Below are 7 films with (10-10) faces. For each one the table gives the work function and density of states near the Fermi level, as calculated with RPBE in VASP. Structure relaxation was done separately, with PBEsol, ahead of the calculations reported here.

| crystal | crystal structure | film | work function (eV) | DOS within 0.2 eV of the Fermi level (states/eV per atom) |
|---|---|---|---|---|
| ZnAu(10-10) | NiAs type | 3.4 Å | 4.01 | 0.4 |
| Ta2C(10-10) | CdI2 type | 13.4 Å | 3.52 | 0.6 |
| Nb2C(10-10) | – | 8 Å, Nb at the surface | 3.12 | 0.9 |
| RuRe(10-10) | R-3m | 6.3 Å | 4.42 | 1.0 |
| IrMo(10-10) | R-3m | 6.3 Å | 4.46 | 1.1 |
| Zr(10-10) | hcp | 8.3 Å | 4.27 | 1.7 |
| Pd(10-10) | P6_3/mmc | 4.7 Å | 5.04 | 1.8 |

The table spans density of states near the Fermi level values from 0.4 states/eV per atom for ZnAu(10-10) up to 1.8 states/eV per atom for Pd(10-10). Crystals with a higher density of states near the Fermi level tend to have a larger work function as well, though there are exceptions. Exceptions exist. For Nb2C(10-10), the density of states near the Fermi level is 0.9 states/eV per atom and the work function 3.12 eV, for ZnAu(10-10) they are 0.4 states/eV per atom and 4.01 eV, so the density of states near the Fermi level of Nb2C(10-10) is higher while its work function is smaller.